# Static permittivity, band gap, formation energy and electronic permittivity of crystals that contain sodium

For each of 7 crystals that contain sodium, the table gives static permittivity, band gap, formation energy and electronic permittivity. These are PBE+D3(BJ) results obtained with VASP.

| crystal | static relative permittivity | band gap (eV) | formation energy (eV/atom) | electronic relative permittivity |
|---|---|---|---|---|
| NaAsNF (R3m) | 12.91 | 1.5 | -0.9612 | 5.5 |
| NaH2N (P4_2/ncm) | 6.91 | 2.6 | -0.4160 | 2.9 |
| CsNaS (P4/nmm) | 8.86 | 2.7 | -1.1984 | 3.9 |
| NaI (P6_3/mmc) | 4.95 | 3.6 | -1.4493 | 2.9 |
| NaI (rock salt) | 6.64 | 3.8 | -1.5333 | 3.5 |
| Na2SO4 (Fddd) | 5.39 | 5.2 | -1.9274 | 2.3 |
| CsNaF2 (R-3m) | 9.29 | 5.6 | -2.6546 | 2.3 |

NaH2N has the highest formation energy in the table (-0.4160 eV/atom), CsNaF2 the lowest (-2.6546 eV/atom). In most cases, the larger the band gap, the lower the formation energy. NaH2N and NaAsNF depart from this. The band gap of NaH2N is larger (2.6 eV against 1.5 eV), but its formation energy is higher (-0.4160 eV/atom against -0.9612 eV/atom).